### Crystals of space group C2/m: formation energy and mean nearest-neighbour distance

For 16 crystals of space group C2/m we compute the formation energy and mean nearest-neighbour distance with PET-OMAD-S, using UPET, and collect the results in the table below. The mean atomic mass does not come from the calculations. It follows directly from the formula. Not every crystal in this set is known to be makeable, since calculations of this kind do not decide the question. Some exist only on paper.

```
crystal     formation energy (eV/atom)  mean nearest-neighbour distance (Å)  mean atomic mass (u)
Al5In2                          0.0942                               2.8330                    52
Hf2Ta3                          0.0936                               2.8374                   180
BiAs                            0.0463                               2.6960                   142
W3Mo5                          −0.0022                               2.7159                   129
Ta6Mo                          −0.0636                               2.7574                   169
Sr3Hf3Al16                     −0.1648                               2.7301                    56
TaSb2                          −0.1935                               2.8385                   141
Ti2SiGe                        −0.5842                               2.5951                    49
GaInS3                         −0.6267                               2.3362                    56
Sc2GaBiN4                      −0.7597                               2.1892                    53
BaSrPd4As4                     −0.7696                               2.6833                    95
Sc2Ga2InN5                     −0.8260                               2.1524                    41
ZrTi2Mo2N5                     −1.3070                               2.0747                    45
Sc2InN3                        −1.3141                               2.2233                    41
HfTaN2                         −1.3411                               2.2279                    97
ZrHfCN                         −1.5400                               2.2790                    74
```

The mean nearest-neighbour distance and the formation energy largely move together: where the mean nearest-neighbour distance is larger, the formation energy is usually higher too. One exception concerns TaSb2 and BiAs: TaSb2 has the larger mean nearest-neighbour distance, 2.8385 Å compared with 2.6960 Å, but its formation energy, −0.1935 eV/atom, is lower than the 0.0463 eV/atom of BiAs. Among these crystals, TaSb2 has the largest mean nearest-neighbour distance, 2.8385 Å, and ZrTi2Mo2N5 the smallest, 2.0747 Å.